## Maximum atomic spin moments for a set of crystals that contain manganese

For 11 crystals that contain manganese, the maximum atomic spin moments were calculated with r2SCAN, using VASP, and are given below. The crystal structures had been relaxed with PBE+U before these calculations. The mean atomic mass was obtained from the formula of each crystal, not from the calculations.

```
crystal	structure	max. spin moment of an atom (μB)	mean atomic mass (u)
Sr6Mn2Rh3O15	R32	2.76	45.55
Mn4CdNi3O12	Im-3	2.79	35.01
Li5Mn2CoO8	C2	2.87	20.72
CaMg2Mn2O7	Cmc2_1	2.89	25.88
Li2Mn3GeO8	Cmc2_1	3.69	27.09
MnTlNiO4	Imma	3.69	54.57
RbMnPbF7	Cmcm	4.51	48.06
V2MnAgO6	Cmcm	4.53	36.07
SrMnGa4O8	Imm2	4.59	39.25
Mn5B3O9F	Cm	4.59	26.12
Rb3MnCo2F9	P6_3/mmc	4.64	40.01
```

The maximum atomic spin moments did not follow the mean atomic masses in any clear way. Although CaMg2Mn2O7 and Mn5B3O9F were almost equal in mean atomic mass (25.88 u and 26.12 u), their maximum atomic spin moment was not: 2.89 μB for CaMg2Mn2O7 and 4.59 μB for Mn5B3O9F. Of the crystals in the table, 3 contain fluorine. Their maximum atomic spin moment averaged 4.58 μB, whereas the others averaged 3.48 μB. No crystal in the table had a maximum atomic spin moment above that of Rb3MnCo2F9, which was 4.64 μB, or below that of Sr6Mn2Rh3O15, which was 2.76 μB.